Calculated Fermi velocity, formation energy and mean nearest-neighbour distance of crystals that contain arsenic

The table lists the Fermi velocity, formation energy and mean nearest-neighbour distance of 8 crystals that contain arsenic. All values were calculated with WC in GPAW 26.7.0.

```
crystal  structure  mean Fermi velocity (×10⁵ m/s)  formation energy (eV/atom)  mean nearest-neighbour distance (Å)
AlAs     rock salt                            7.55                     -0.2432                                 2.63
GaAlAs2     P4/mmm                            6.77                     -0.1471                                 2.65
AlInAs2     P4/mmm                            6.81                     -0.1046                                 2.73
RhPbAsP       P3m1                            6.10                     -0.0012                                 2.42
IrPbAsP       P3m1                            5.92                      0.0424                                 2.42
RuPbAsP       P3m1                            5.17                      0.1043                                 2.42
OsPbAsP       P3m1                            4.65                      0.2443                                 2.42
AlBSbAs        R3m                            4.96                      0.3457                                 2.31
```

Crystals with a higher Fermi velocity mostly have a lower formation energy. Not every pair follows the trend. Take AlInAs2 and GaAlAs2, with a Fermi velocity of 6.81 ×10⁵ m/s and 6.77 ×10⁵ m/s. The formation energy values are -0.1046 eV/atom and -0.1471 eV/atom. So the formation energy of AlInAs2 is higher, against the trend.